**A table of density, mean nearest-neighbour distance and formation energy for crystals that contain tellurium**

Here we look at 10 crystals that contain tellurium. Their density, mean nearest-neighbour distance and formation energy were calculated with PBE+D3(BJ), using GPAW, and are given in the table. We did not need any calculation for the mean atomic mass, because it comes straight from the formula.

| crystal | structure | density (g/cm³) | mean atomic mass (u) | mean nearest-neighbour distance (Å) | formation energy (eV/atom) |
|---|---|---|---|---|---|
| Bi4TeS5 | C2/m | 6.96 | 112.4 | 2.80 | -0.389 |
| HfTeSe | R3m | 7.96 | 128.4 | 2.75 | -0.920 |
| WMoTe4 | Pm | 9.01 | 131.7 | 2.73 | -0.177 |
| PdTe2 | CdI2 type | 8.45 | 120.5 | 2.71 | -0.353 |
| AlGa2In9Te3Se9 | P31m | 5.45 | 95.6 | 2.64 | -0.424 |
| WTeSe | P-6m2 | 9.89 | 130.1 | 2.63 | -0.296 |
| As4Te3S3 | P2/m | 5.55 | 77.9 | 2.58 | -0.068 |
| Nb2W2TeSe7 | P3m1 | 8.17 | 102.8 | 2.58 | -0.638 |
| Mo4Te2SeS5 | P3m1 | 6.39 | 73.2 | 2.47 | -0.752 |
| Li2Be2TeC | P4mm | 3.87 | 28.6 | 2.11 | -0.092 |

In general, the mean nearest-neighbour distance and the mean atomic mass go up together, although not in every case. This does not hold for Bi4TeS5 and WTeSe, though: the mean nearest-neighbour distance of Bi4TeS5 is larger (2.80 Å compared with 2.63 Å), yet its mean atomic mass is lower than that of WTeSe (112.4 u compared with 130.1 u). The largest mean nearest-neighbour distance we found belongs to Bi4TeS5, at 2.80 Å. The smallest belongs to Li2Be2TeC, at 2.11 Å.

Calculations like these do not tell us whether all of these crystals can actually be made, and some of them exist only on paper.